## A table of mean nearest-neighbour distance and minimum direct gap for crystals that contain sodium

The table below lists the mean nearest-neighbour distance and minimum direct gap of 14 crystals that contain sodium, all calculated with PBEsol in VASP.

```
crystal	structure	mean nearest-neighbour distance (Å)	minimum direct gap (eV)
K2NaAs	P6_3/mmc	3.254	0.2
Na2BiSbO6	R3	2.066	0.7
NaTaS3	R3c	2.407	0.8
BaNaHfBiO6	F-43m	2.228	1.5
NaLiCu2S2	Immm	2.270	1.6
Na2MgGeO4	C2/m	2.044	2.8
NaGaO2	Pna2_1	1.957	2.9
NaLaTaAlO6	F-43m	2.060	3.3
Na6AsPO8	P23	1.889	3.3
Na2LiTlF6	Fm-3m	2.168	3.4
NaMgVO4	Cmcm	1.825	3.6
NaBO2	P2_1/c	1.588	4.3
NaSi2N3	Cmc2_1	1.831	4.3
Na2LiScF6	Fm-3m	2.132	6.1
```

On the whole, crystals with a larger mean nearest-neighbour distance tend to have a smaller minimum direct gap, although the trend is not without exceptions. A counterexample is Na2LiScF6, whose mean nearest-neighbour distance (2.132 Å) is larger than that of Na6AsPO8 (1.889 Å) but whose minimum direct gap (6.1 eV) is larger than the value for Na6AsPO8 (3.3 eV).